For 6 crystals of space group P6_3/mcm, the table gives the bulk modulus and lattice parameter c. The values come from calculations with PBEsol, carried out in the unnamed code.

| crystal | bulk modulus (GPa) | c (Å) |
|---|---|---|
| Lu5Sn3 | 74 | 6.27 |
| W5Ge3 | 253 | 5.14 |
| Th5Sn3 | 77 | 6.35 |
| Zr5Sn3 | 114 | 5.73 |
| La5Pb3Br | 55 | 6.85 |
| Th5Sb3 | 83 | 6.35 |

Crystals with a larger lattice parameter c tend to have a lower bulk modulus. The tendency does not hold for Th5Sb3 and Lu5Sn3. Although the lattice parameter c is larger for Th5Sb3, at 6.35 Å compared with 6.27 Å, its bulk modulus of 83 GPa is higher than the 74 GPa of Lu5Sn3. Of all crystals in the table, La5Pb3Br has the largest lattice parameter c, at 6.85 Å. The smallest lattice parameter c belongs to W5Ge3, at 5.14 Å.